Listed here are 6 crystals of space group R32 together with their mean nearest-neighbour distance and formation energy, each calculated with PET-OMat-S in UPET 0.3.1.

```
crystal,mean nearest-neighbour distance (Å),formation energy (eV/atom)
Ag3Au2Bi,2.962,0.03
Pd6TeSe5,2.654,-0.27
Zn5Si,2.614,0.13
Al7Te10,2.629,-0.44
Zr3Ta2Al,3.035,0.06
K3Zn2HgSb3,3.026,-0.36
```

Of the crystals in the table, Zn5Si has the highest formation energy (0.13 eV/atom) and Al7Te10 the lowest (−0.44 eV/atom). The formation energy and the mean nearest-neighbour distance do not appear to be related in any clear way here.